Each row is one of 10 crystals that contain aluminium. The columns hold the elastic constant C33, transverse speed of sound and elastic constant C11. We calculated them in SevenNet 0.13.0 with SevenNet-0.

```
crystal,structure,C33 (GPa),transverse speed of sound (km/s),C11 (GPa)
AlAuTe2,R3m,64,1.142,54.55
Zr3Hf4Al,P-6m2,106,1.157,118.22
AlInCu2O4,R-3m,451,2.567,164.54
Al3CoCu,P3m1,213,2.921,171.36
AlIn3O6,R3,212,3.151,278.07
Al5As4P,I-4,110,3.296,117.26
Ta3Al3C5,P6_3/mmc,289,3.302,367.11
ScAlIn2O6,P-6m2,254,3.420,256.74
AlInO3,R3m,284,3.705,272.05
ZrHfAl4C5,R3m,311,4.330,331.48
```

In most cases a higher transverse speed of sound goes with a higher elastic constant C11. Compare Al5As4P with AlInCu2O4. The transverse speed of sound is 3.296 km/s for Al5As4P and 2.567 km/s for AlInCu2O4. By the tendency, you would expect the opposite of what we find: the elastic constant C11 of Al5As4P is lower, 117.26 GPa against 164.54 GPa. Compare Al5As4P with Ta3Al3C5. The transverse speed of sound is almost equal (3.296 km/s and 3.302 km/s). The elastic constant C11 is not: 117.26 GPa for Al5As4P, 367.11 GPa for Ta3Al3C5.

A calculated crystal is not always a real one. Calculations of this kind do not show whether all of these can be made, and some exist only on paper.